I calculated the band gaps of 12 crystals that contain nitrogen with LDA, using GPAW 26.7.0, and the values are collected in the table below. I should mention that the geometries were relaxed beforehand with r2SCAN. I added the mean atomic mass for comparison, but it comes straight from the formula rather than from the calculations.

| crystal | structure | mean atomic mass (u) | band gap (eV) |
|---|---|---|---|
| AlBN2 | Pca2_1 | 16.5 | 4.5 |
| GaAlN2 | Pmc2_1 | 31.2 | 3.1 |
| AlBN2 | P3m1 | 16.5 | 4.2 |
| VW3MoC4N | Cm | 76.0 | 0.0 |
| Ti3CN2 | Immm | 30.6 | 0.0 |
| GaIn2N3 | P3m1 | 56.9 | 0.0 |
| TaAgN2 | R-3m | 79.2 | 0.7 |
| Al5InN6 | Cm | 27.8 | 2.7 |
| Sc3Ga2InN6 | C2 | 39.4 | 1.5 |
| YAl3N4 | Pmmm | 28.2 | 1.5 |
| Ga2AsN | R3m | 57.1 | 0.0 |
| AlGaIn4N6 | P3 | 53.3 | 0.5 |

- Where the band gap is larger, the mean atomic mass is mostly lower.
- One case that goes against this is TaAgN2 and Ti3CN2: TaAgN2 has the larger band gap of the two (0.7 eV against 0.0 eV), yet its mean atomic mass of 79.2 u is higher than the 30.6 u of Ti3CN2.
- Split by whether they contain aluminium, the crystals give mean band gaps of 2.8 eV (those 6) and 0.4 eV (the rest).

With LDA, calculated band gaps tend to come out smaller than measured ones.